The table below lists the volume per atom, minimum optical phonon frequency and maximum zone-centre phonon frequency without LO shift of 7 crystals that contain cadmium, calculated with r2SCAN+rVV10 in VASP.

```
crystal    structure  volume per atom (Å³)  min. optical phonon at Γ (cm⁻¹)  max. phonon at Γ, no LO shift (cm⁻¹)
CdPbO2          P4mm                17.109                           111.47                                 491.8
CdO           P4/nmm                13.271                          -232.21                                 463.1
MgCdHgTe3       P3m1                34.362                            20.78                                 257.5
CdSn3O4         P4mm                17.210                            16.04                                 546.0
MgCdHgSe3       P3m1                27.901                            20.17                                 286.7
MgCdHgS3        P3m1                24.424                            26.23                                 358.6
CdS        NiAs type                20.402                            62.96                                 277.6
```

The volume per atom ranges from 13.271 Å³ for CdO up to 34.362 Å³ for MgCdHgTe3. We can see a general tendency here: where the volume per atom is larger, the maximum zone-centre phonon frequency without LO shift is mostly lower. CdSn3O4 is one case that doesn't fit. Its volume per atom of 17.210 Å³ is larger than the 13.271 Å³ of CdO. Its maximum zone-centre phonon frequency without LO shift of 546.0 cm⁻¹ is higher than the 463.1 cm⁻¹ of CdO. In the series MgCdHgS3 24.424 Å³, MgCdHgSe3 27.901 Å³, MgCdHgTe3 34.362 Å³, only one element changes, moving down a group of the periodic table, and the volume per atom rises at every step. Among the crystals, 3 contain mercury. Their volume per atom averages 28.896 Å³, and that of the others averages 16.998 Å³.

In the table of phonon frequencies, a negative entry should be read as an imaginary frequency, and an imaginary frequency tells us that the structure is not stable in this form.